## Computed electron affinity and ionisation energy across films with (001) faces

Calculations with PBEsol in VASP give the electron affinity and ionisation energy shown here. The set holds 17 films with (001) faces.

| crystal | crystal structure | film | electron affinity (eV) | ionisation energy (eV) |
|---|---|---|---|---|
| SnO2(001) | Pa-3 | 7.7 Å | 6.48 | 7.263 |
| GeSnO4(001) | – | 8 Å, O at the surface | 6.33 | 7.312 |
| GaInO3(001) | C2/m | 5.9 Å | 5.89 | 6.650 |
| Ta3In3Se4O8(001) | – | 8 Å, Se at the surface | 5.52 | 5.860 |
| Ti3V2O10(001) | – | 7 Å, V at the surface | 4.84 | 5.071 |
| ScAlInN3(001) | – | 10 Å, Al at the surface | 4.82 | 4.868 |
| Pb4TeSe2S(001) | C2/m | 21.3 Å | 4.57 | 5.119 |
| SnTe(001) | rock salt | 15.7 Å | 3.90 | 4.122 |
| Na4SnS4(001) | P-42_1c | 6.9 Å | 3.79 | 5.927 |
| SrZnO2(001) | Pnma | 11.3 Å | 3.55 | 5.401 |
| Si(001) | diamond | 4.1 Å, H-capped | 3.52 | 5.578 |
| Sc2GaN3(001) | I4/mmm | 19.7 Å | 3.32 | 3.505 |
| CaSe(001) | rock salt | 8.8 Å | 2.65 | 4.766 |
| Sc2SnO5(001) | Cmcm | 15.7 Å | 1.98 | 5.337 |
| BeO(001) | P4_2/mnm | 10.8 Å | 1.53 | 7.035 |
| Na2Li3Br5(001) | – | 14 Å, Na at the surface | 1.43 | 6.101 |
| CsCl(001) | rock salt | 3.5 Å | 1.17 | 5.683 |

Knowing the ionisation energy of a crystal here does not help predict its electron affinity. Split the table in two. The 3 crystals that contain indium average 5.41 eV in electron affinity, the others 3.50 eV.